### Table of product of resistivity and mean free path and Grüneisen parameter for a set of crystals of two elements

Here are 10 crystals of two elements with their product of resistivity and mean free path and Grüneisen parameter. Every value was computed with LDA, and the runs were done in VASP 6.6.1.

```
crystal  structure  resistivity × mean free path (×10⁻¹⁶ Ω m²)  Grüneisen parameter at 300 K
TiN      rock salt                                        5.85                           1.8
InRh     CsCl type                                       11.63                           2.4
AlRu     CsCl type                                        5.47                           1.8
ScS      rock salt                                        8.35                           1.8
AlNi     CsCl type                                        7.15                           2.0
AlIr     CsCl type                                       22.89                           2.1
YRh      CsCl type                                       14.16                           1.7
AlRh     CsCl type                                       16.64                           2.0
AlCo     CsCl type                                       16.14                           1.7
MgB2        P6/mmm                                        8.78                           1.3
```

At the top of the range, the Grüneisen parameter of InRh is largest, at 2.4. At the bottom sits MgB2, with 1.3. Across this set, knowing the product of resistivity and mean free path of a crystal says little about its Grüneisen parameter. A clean group trend shows up in AlCo 1.7, AlRh 2.0, AlIr 2.1. As one element moves down its group, the Grüneisen parameter goes up each time.